Table of maximum atomic spin moment and volume per atom for crystals that contain platinum

Listed below are 17 crystals that contain platinum with their maximum atomic spin moment and volume per atom. The values were calculated in VASP at the PBEsol level.

```
crystal      structure  max. spin moment of an atom (μB)  volume per atom (Å³)
GdPtBi        P4_2/mmc                              6.82                 25.82
MnFe2Ni5Pt4       P4mm                              3.43                 12.46
MnNi2Pt           Pmm2                              3.43                 12.29
MnFe2Ni6Pt3       Pmm2                              3.42                 12.03
MnCoNi9Pt         P4mm                              3.20                 10.98
MnFe3Co2Pt2       Amm2                              3.18                 12.36
Fe3Pd3Pt2        P-4m2                              3.01                 13.72
MnFe5Co2Pt2     P4/mmm                              2.73                 11.82
Fe2NiPt            R3m                              2.71                 12.36
Cr2Pd5Pt        I4/mmm                              2.67                 14.11
Fe2CoPt           Pmmm                              2.66                 12.17
MnFe2PtB2         Cmm2                              2.12                  9.70
CoPt4             I4/m                              1.95                 14.26
CoNi2Cu6Pt3       Pmm2                              1.60                 12.19
CoCu6Pt         P4/mmm                              1.41                 11.76
NiPdPt            P3m1                              0.85                 13.54
VNi2PtSi4           Pm                              0.51                 13.56
```

The maximum atomic spin moment ranged from 0.51 μB for VNi2PtSi4 to 6.82 μB for GdPtBi. Within this table, no clear connection was found between the volume per atom of a crystal and its maximum atomic spin moment.